Calculated distance to the site's neighbours, change in volume per atom and substitution energy of nitrogen-doped crystals

For 7 nitrogen-doped crystals I computed distance to the site's neighbours, change in volume per atom and substitution energy at the rVV10 level in the unnamed plane-wave code. The table gives the values.

```
crystal    crystal structure                     defect  mean distance to neighbours (Å)  change in volume (%)  substitution energy (eV)
GeSn6C5                 P3m1  N-doped, cell of 36 atoms                             2.27                  0.44                    -0.477
TaSe2               P6_3/mmc  N-doped, cell of 24 atoms                             2.04                 -1.62                     0.470
NbS2               CdI2 type  N-doped, cell of 27 atoms                             2.02                 -0.15                     0.832
NbSnSeS3                  Cm  N-doped, cell of 36 atoms                             1.84                 -1.59                     1.463
W2Mo2TeS7               P3m1  N-doped, cell of 36 atoms                             2.03                 -1.00                     1.870
PdSeS                 P2_1/c  N-doped, cell of 24 atoms                             2.02                 -2.76                     2.325
CrO3                    Ama2  N-doped, cell of 32 atoms                             1.78                  0.83                     4.395
```

I find the highest substitution energy for N-doped CrO3 (4.395 eV) and the lowest for N-doped GeSn6C5 (-0.477 eV). Sorting by distance to the site's neighbours shows a tendency: the crystals with a larger distance to the site's neighbours mostly have a lower substitution energy. An exception is N-doped W2Mo2TeS7: its distance to the site's neighbours (2.03 Å) is larger than that of N-doped NbS2 (2.02 Å), yet its substitution energy (1.870 eV) is higher than that of N-doped NbS2 (0.832 eV).

The pure elements serve as the source and sink of exchanged atoms, and the defects are neutral.